# Summary of gap between filled and empty levels and maximum atomic spin moment for point defects in crystals that contain aluminium

This memo reports the gap between filled and empty levels and maximum atomic spin moment of 14 point defects in crystals that contain aluminium. All values were calculated with HSE06 using the unnamed code. The calculations were performed on structures that had been relaxed beforehand with PBE.

| crystal | crystal structure | defect | gap between filled and empty levels (eV) | max. spin moment of an atom (μB) |
|---|---|---|---|---|
| Zn2Al3InO8 | Cm | Cu-doped, cell of 28 atoms | 2.57 | 0.8 |
| MnAlO3 | P-1 | Al vacancy, cell of 29 atoms | 2.04 | 3.2 |
| YSc2Al3N6 | Cm | Al vacancy (6-fold site), cell of 23 atoms | 1.41 | 0.3 |
| Al2GaInO6 | Cm | Al vacancy (6-fold site), cell of 29 atoms | 1.36 | 0.7 |
| InAlN2 | Cm | C-doped, cell of 36 atoms | 1.01 | 0.4 |
| Y2AlGa2InN6 | P1 | Y vacancy (site 1 of 2), cell of 35 atoms | 0.88 | 0.6 |
| ScAlN2 | Pmn2_1 | Sc vacancy, cell of 31 atoms | 0.82 | 0.6 |
| AlGaIn4N6 | Cm | In vacancy (site 1 of 4), cell of 35 atoms | 0.60 | 0.6 |
| AlGaIn2N4 | Pm | Al vacancy, cell of 31 atoms | 0.53 | 0.6 |
| GaAlP2 | Pmn2_1 | Al vacancy, cell of 31 atoms | 0.51 | 0.3 |
| ScAlIn2N4 | P-42m | 6.25% Cd | 0.47 | 0.2 |
| Al3GaO6 | R3 | Al vacancy (site 3 of 3), cell of 69 atoms | 0.37 | 0.5 |
| Al2Ga3InN6 | P-4m2 | Hg-doped, cell of 48 atoms | 0.00 | 0.2 |
| AlGaIn2O6 | P-6m2 | Zn-doped, cell of 30 atoms | 0.00 | 0.1 |

In general, crystals with a larger maximum atomic spin moment also have a larger gap between filled and empty levels, although the relation is not strict. This does not hold for the In vacancy in AlGaIn4N6 and the Al vacancy in YSc2Al3N6. The maximum atomic spin moment is 0.6 μB for the In vacancy in AlGaIn4N6 and 0.3 μB for the Al vacancy in YSc2Al3N6, whereas the gap between filled and empty levels is 0.60 eV for the In vacancy in AlGaIn4N6 and 1.41 eV for the Al vacancy in YSc2Al3N6, so that the gap between filled and empty levels of the In vacancy in AlGaIn4N6 is smaller. Another case of this kind is found in the Al vacancy in AlGaIn2N4 and C-doped InAlN2. The maximum atomic spin moment of the Al vacancy in AlGaIn2N4, 0.6 μB, is larger than that of C-doped InAlN2, 0.4 μB. Nevertheless, the gap between filled and empty levels of the Al vacancy in AlGaIn2N4 (0.53 eV) is smaller than that of C-doped InAlN2 (1.01 eV). At 3.2 μB, the maximum atomic spin moment of the Al vacancy in MnAlO3 is the largest in this set. That of Zn-doped AlGaIn2O6, at 0.1 μB, is the smallest.